# Table of volume per atom and density for crystals of space group Imm2 that contain selenium

I used MACE with MACE-MPA-0 to calculate the volume per atom and density of 10 crystals of space group Imm2 that contain selenium, and the table lists the results. I obtained the mean atomic mass from the formula, not from the calculations. These calculations say nothing about whether every crystal listed can be made, and some exist only on paper.

| crystal | mean atomic mass (u) | volume per atom (Å³) | density (g/cm³) |
|---|---|---|---|
| Zn7Se6S | 68.8 | 23.2 | 4.92 |
| Hf2SeS3 | 88.7 | 24.1 | 6.11 |
| Sn2SeS3 | 68.8 | 24.9 | 4.59 |
| Mg2Zn2CdSe5 | 68.7 | 26.3 | 4.33 |
| Sc2GeTe2Se2 | 82.2 | 26.8 | 5.09 |
| Zn3Te2Se | 88.4 | 27.6 | 5.31 |
| GaSbTe2Se | 105.1 | 28.1 | 6.21 |
| Ge2SnTe2Se | 99.7 | 28.5 | 5.81 |
| Cd3Te2Se | 111.9 | 34.4 | 5.41 |
| Hg3Te2Se | 156.0 | 35.0 | 7.40 |

- As a tendency, the density and the mean atomic mass rise together: the crystals whose density is higher are mostly those whose mean atomic mass is higher.
- The tendency does not hold for Hf2SeS3 and Cd3Te2Se. The density is 6.11 g/cm³ for Hf2SeS3 and 5.41 g/cm³ for Cd3Te2Se, so it is higher for Hf2SeS3, whereas the mean atomic mass of Hf2SeS3 (88.7 u) is lower than that of Cd3Te2Se (111.9 u).
- Density is mean atomic mass over volume per atom, so the heavier atoms of Cd3Te2Se are outweighed by its volume per atom of 34.4 Å³, compared with 24.1 Å³ for Hf2SeS3. This makes Cd3Te2Se the less dense crystal.
- The mean density is 4.85 g/cm³ for the 3 crystals that contain zinc and 5.80 g/cm³ for the others.
- At 7.40 g/cm³, the density of Hg3Te2Se is the highest in the set. The lowest density belongs to Mg2Zn2CdSe5, with 4.33 g/cm³.
- The series Zn3Te2Se 5.31 g/cm³, Cd3Te2Se 5.41 g/cm³, Hg3Te2Se 7.40 g/cm³ differs in one element only, taken from successive rows of one group. Along it, the density rises each time.